Comparing elemental crystals by density and volume per atom

Here are 9 elemental crystals with their density and volume per atom. Every value comes from a PBEsol+D4 calculation run in VASP.

| crystal | structure | density (g/cm³) | volume per atom (Å³) |
|---|---|---|---|
| Bi | bcc | 11.9 | 29.2 |
| Co | hcp | 9.6 | 10.2 |
| Nb | fcc | 8.6 | 17.9 |
| Sb | bcc | 7.9 | 25.4 |
| Zn | fcc | 7.8 | 13.8 |
| Ga | I4/mmm | 6.9 | 16.9 |
| As | Pm-3m | 6.5 | 19.0 |
| Se | Pm-3m | 6.2 | 21.3 |
| Si | diamond | 2.4 | 19.8 |

There is no clear trend linking density and volume per atom among these crystals. The density of a crystal is its mean atomic mass divided by its volume per atom. For a mass in u and a volume in Å³, multiply by 1.6605 to express this in g/cm³. Of all the crystals here, Bi has the largest volume per atom (29.2 Å³) and Co the smallest (10.2 Å³). With 7.9 g/cm³ and 7.8 g/cm³, Sb and Zn are almost twins in density. Their volume per atom is another matter: 25.4 Å³ for Sb, 13.8 Å³ for Zn.